## Computed band gaps of crystals that contain calcium

The table below lists the band gaps of 6 crystals that contain calcium, calculated with revPBE in GPAW 26.7.0. I should mention that the geometries were relaxed with PBEsol before these calculations were done. The mean atomic mass column does not come from the calculations but from the chemical formula.

| crystal | structure | band gap (eV) | mean atomic mass (u) |
|---|---|---|---|
| CaYAsS | P4/mmm | 0.000 | 58.99 |
| CaNi2Si | P6_3/mmc | 0.000 | 46.39 |
| Ca3Y3Sn2 | Pmmm | 0.000 | 78.05 |
| CaH2 | fluorite | 0.340 | 14.03 |
| CaZrAl2O6 | P4/mmm | 1.839 | 28.13 |
| BaCaZr2O6 | Pm | 2.998 | 45.59 |

Crystals with a larger band gap mostly have a lower mean atomic mass. Compare BaCaZr2O6 and CaH2: the band gap is larger for BaCaZr2O6 (2.998 eV, against 0.340 eV), but the mean atomic mass is higher (45.59 u, against 14.03 u). As a rule, revPBE underestimates band gaps compared with measurements.